## Point defects in crystals that contain aluminium, calculated maximum shift of a host atom and defect formation energy

Listed below are 11 point defects in crystals that contain aluminium together with their maximum shift of a host atom and defect formation energy. All values were calculated with SevenNet-l3i5+D3(BJ) using SevenNet.

```
crystal    crystal structure                                                                                 defect  max. shift of a host atom (Å)  defect formation energy (eV)
Al2AsP                 P-4m2                                                     As-on-P antisite, cell of 32 atoms                          0.079                           0.3
AlGaCu2O4              P-3m1                                                       O interstitial, cell of 33 atoms                          0.191                           0.6
AlGaB4N6                  Pm                                              N vacancy (site 3 of 6), cell of 23 atoms                          0.227                           1.2
AlGaInN3                P3m1                                    N vacancy (next to 1 Al and 3 In), cell of 35 atoms                          0.233                           1.8
Al2GaN3                   Cm                                             Al vacancy (site 4 of 4), cell of 35 atoms                          0.242                           9.8
AlP              zinc blende                                                           Al vacancy, cell of 53 atoms                          0.259                           2.1
AlIn3P4                P-43m                                                     Al-on-P antisite, cell of 32 atoms                          0.266                           2.2
NbAlPb2O6             P4/mmm                                             O vacancy (next to 2 Al), cell of 29 atoms                          0.278                           4.3
Al4TeSeS2               P3m1                                             Al vacancy (site 2 of 4), cell of 31 atoms                          0.464                           3.5
Al2SbAs                   Cm                                             Sb vacancy (site 1 of 2), cell of 31 atoms                          0.742                           2.7
Al2CS                     Cm  Al vacancy (3-fold site), −1.6% biaxial strain in the (11-20) plane, cell of 31 atoms                          0.798                           6.7
```

A tendency can be seen for the maximum shift of a host atom to be larger in crystals whose defect formation energy is higher. This does not hold for every pair. The Al vacancy in Al2GaN3 has a higher defect formation energy than the Sb vacancy in Al2SbAs (9.8 eV against 2.7 eV), but a smaller maximum shift of a host atom (0.242 Å against 0.742 Å). Among the listed crystals, the defect formation energy is highest for the Al vacancy in Al2GaN3, at 9.8 eV, and lowest for the As-on-P antisite in Al2AsP, at 0.3 eV.